# Point defects in crystals that contain oxygen compared by distance to the site's neighbours, change in volume per atom, density of states near the Fermi level and maximum atomic spin moment

Calculations with PBEsol in the unnamed code supplied the distance to the site's neighbours, change in volume per atom, density of states near the Fermi level and maximum atomic spin moment shown for the 7 point defects in crystals that contain oxygen in this table.

| crystal | crystal structure | defect | mean distance to neighbours (Å) | change in volume (%) | DOS within 0.4 eV of the Fermi level (states/eV per atom) | max. spin moment of an atom (μB) |
|---|---|---|---|---|---|---|
| Fe3O4 | Fd-3m | Al-doped, cell of 28 atoms | 1.923 | -0.459 | 0.7 | 3.5 |
| LaFeO3 | Pnma | S-doped, cell of 40 atoms | 2.160 | 4.008 | 0.5 | 3.1 |
| IrO2 | P4_2/mnm | Mn-doped, cell of 24 atoms | 1.915 | -1.567 | 0.5 | 2.2 |
| Al2NiO4 | spinel | Mg-doped, cell of 28 atoms | 2.042 | 0.889 | 0.4 | 1.6 |
| Sr2CrO4 | I4/mmm | Al-doped, cell of 35 atoms | 1.917 | -0.280 | 0.3 | 1.3 |
| CoPtO2 | R-3m | 14.3% Ni | 1.926 | 0.516 | 0.3 | 0.9 |
| Cu4O3 | I4_1/amd | 8.33% N | 1.859 | -0.532 | 0.4 | 0.3 |

Sorting the table by distance to the site's neighbours shows the change in volume per atom changing in the same direction in most cases, if not in all. Compare Al-doped Fe3O4 with Al-doped Sr2CrO4. The former has the larger distance to the site's neighbours, 1.923 Å against 1.917 Å, but its change in volume per atom is smaller, -0.459 % against -0.280 %.